The table lists the gap between filled and empty levels and maximum atomic spin moment of 6 point defects in crystals that contain bismuth. All values were calculated with PBEsol in CP2K. A separate method, r2SCAN, was used earlier to relax the structures.

| crystal | crystal structure | defect | gap between filled and empty levels (eV) | max. spin moment of an atom (μB) |
|---|---|---|---|---|
| SrBi2O6 | P-31m | Ti-doped, cell of 27 atoms | 0.000 | 0.160 |
| Ga2BiSe4 | P4/nnc | Bi vacancy, cell of 27 atoms | 0.000 | 0.163 |
| Ba2BiSbCl2O4 | Amm2 | Bi-on-Ba antisite (site 2 of 2), cell of 30 atoms | 0.185 | 0.692 |
| InBiO3 | R3c | Ti-doped, cell of 40 atoms | 0.052 | 0.925 |
| BiVO4 | I4_1/a | close pair of Cl dopants, cell of 24 atoms | 0.205 | 1.845 |
| BiFeO3 | R3c | Au-doped, cell of 40 atoms | 0.712 | 3.889 |

In most cases, a larger maximum atomic spin moment goes with a larger gap between filled and empty levels. Exceptions may occur. Against this tendency, the gap between filled and empty levels of Ti-doped InBiO3 (0.052 eV) is smaller than that of the Bi-on-Ba antisite in Ba2BiSbCl2O4 (0.185 eV), although Ti-doped InBiO3 has a larger maximum atomic spin moment (0.925 μB against 0.692 μB).